### Mean nearest-neighbour distance, median optical transition energy and refractive index at 589 nm in a set of crystals of space group I4/mmm

Here are 13 crystals of space group I4/mmm. For each one the table gives the mean nearest-neighbour distance, median optical transition energy and refractive index at 589 nm. These are calculated values, from PBEsol runs in VASP.

```
crystal,mean nearest-neighbour distance (Å),median optical transition energy (eV),refractive index at 589 nm
Ba2SnO4,2.2344,8.1,2.22
MgSn2SeS2,2.6914,2.3,4.77
Ba3In2O6,2.2406,7.1,2.16
Ge3Te2Se,2.8411,1.2,3.32
MgPb2SeS2,2.7178,3.3,4.78
Ca2GeO4,1.9819,8.9,2.08
Ta2PbBi2O9,2.1086,5.9,2.83
Pb3Te2Se,3.1072,2.0,5.51
MgGe2SeS2,2.6765,2.2,4.86
Ba3PdO4,2.2824,6.0,2.70
CaTa2Bi2O9,2.0964,6.1,2.67
BaTa2Bi2O9,2.1137,6.1,2.71
Ti3Bi4O12,2.0328,5.4,3.12
```

Compare the median optical transition energy with the refractive index at 589 nm. In most cases the crystal whose median optical transition energy is higher has the lower refractive index at 589 nm. MgPb2SeS2 and Ge3Te2Se break the pattern. With 3.3 eV against 1.2 eV, MgPb2SeS2 has the higher median optical transition energy. Its refractive index at 589 nm of 4.78 is higher than the 3.32 of Ge3Te2Se. The median optical transition energy ranges from 1.2 eV for Ge3Te2Se to 8.9 eV for Ca2GeO4.